The following 9 crystals of space group P4/mmm that contain arsenic were calculated with r2SCAN, using GPAW 26.7.0. For each crystal the table shows the density, band gap, volume per atom and formation energy.

<table>
<tr><th>crystal</th><th>density (g/cm³)</th><th>band gap (eV)</th><th>volume per atom (Å³)</th><th>formation energy (eV/atom)</th></tr>
<tr><td>Li6SbAs</td><td>3.080</td><td>1.21</td><td>16.059</td><td>-0.74</td></tr>
<tr><td>SrCa2AsBr3</td><td>3.616</td><td>1.73</td><td>31.643</td><td>-2.13</td></tr>
<tr><td>SrCaAsBr</td><td>3.964</td><td>0.18</td><td>29.586</td><td>-1.77</td></tr>
<tr><td>KZn4As3</td><td>5.036</td><td>0.37</td><td>21.654</td><td>-0.39</td></tr>
<tr><td>RbZn4As3</td><td>5.315</td><td>0.29</td><td>22.330</td><td>-0.40</td></tr>
<tr><td>CsCu4As3</td><td>6.086</td><td>0.00</td><td>20.867</td><td>-0.16</td></tr>
<tr><td>BaPd2As2</td><td>7.413</td><td>0.00</td><td>22.401</td><td>-0.84</td></tr>
<tr><td>LuPb2AsO6</td><td>9.359</td><td>0.00</td><td>13.489</td><td>-1.68</td></tr>
<tr><td>Ta3As5</td><td>11.180</td><td>0.00</td><td>17.033</td><td>0.06</td></tr>
</table>

Crystals with a higher density mostly have a smaller band gap, though this is a tendency and not a strict rule. Compare SrCa2AsBr3 with Li6SbAs. Although SrCa2AsBr3 has the higher density (3.616 g/cm³ versus 3.080 g/cm³), its band gap of 1.73 eV is larger than the 1.21 eV of Li6SbAs.